Band gap and effective hole mass of crystals that contain lithium

This entry collects calculated values of the band gap and effective hole mass for 9 crystals that contain lithium. All calculations were carried out in GPAW 26.7.0 at the revPBE level. Relaxation of the crystal structures had been carried out beforehand with PBEsol. Band gaps calculated with revPBE are usually smaller than measured ones.

<table>
<tr><th>crystal</th><th>structure</th><th>band gap (eV)</th><th>hole mass (mₑ)</th></tr>
<tr><td>Li2HfPbSe4</td><td>Pmm2</td><td>0.45</td><td>0.54</td></tr>
<tr><td>Rb2LiBiCl6</td><td>P4/mmm</td><td>1.58</td><td>0.24</td></tr>
<tr><td>K2LiBiCl6</td><td>P4/mmm</td><td>1.58</td><td>0.22</td></tr>
<tr><td>LiTl2BiCl6</td><td>P4/mmm</td><td>1.60</td><td>0.20</td></tr>
<tr><td>LiHgPO4</td><td>Pnma</td><td>1.86</td><td>1.77</td></tr>
<tr><td>NaLiTiMoO6</td><td>R3</td><td>2.37</td><td>2.60</td></tr>
<tr><td>Li2TiMoO6</td><td>R3</td><td>2.57</td><td>1.92</td></tr>
<tr><td>LiAsP3HO10</td><td>C2</td><td>4.43</td><td>1.24</td></tr>
<tr><td>Li2SO4</td><td>Cmcm</td><td>6.51</td><td>2.32</td></tr>
</table>

For most pairs of crystals in the table, the one with the larger band gap also has the larger effective hole mass. LiTl2BiCl6 and Li2HfPbSe4 illustrate that the relation is not strict: LiTl2BiCl6 has the larger band gap of the two (1.60 eV against 0.45 eV), yet the smaller effective hole mass (0.20 mₑ against 0.54 mₑ). The same departure is seen for LiAsP3HO10 relative to NaLiTiMoO6: with 4.43 eV against 2.37 eV, LiAsP3HO10 has the larger band gap, and yet its effective hole mass (1.24 mₑ) is smaller than that of NaLiTiMoO6 (2.60 mₑ). A mean band gap of 3.55 eV is found for the 5 entries that contain oxygen, compared with 1.30 eV for the rest of the table. At the upper end of the band gap values stands Li2SO4, with 6.51 eV. At the lower end stands Li2HfPbSe4, with 0.45 eV.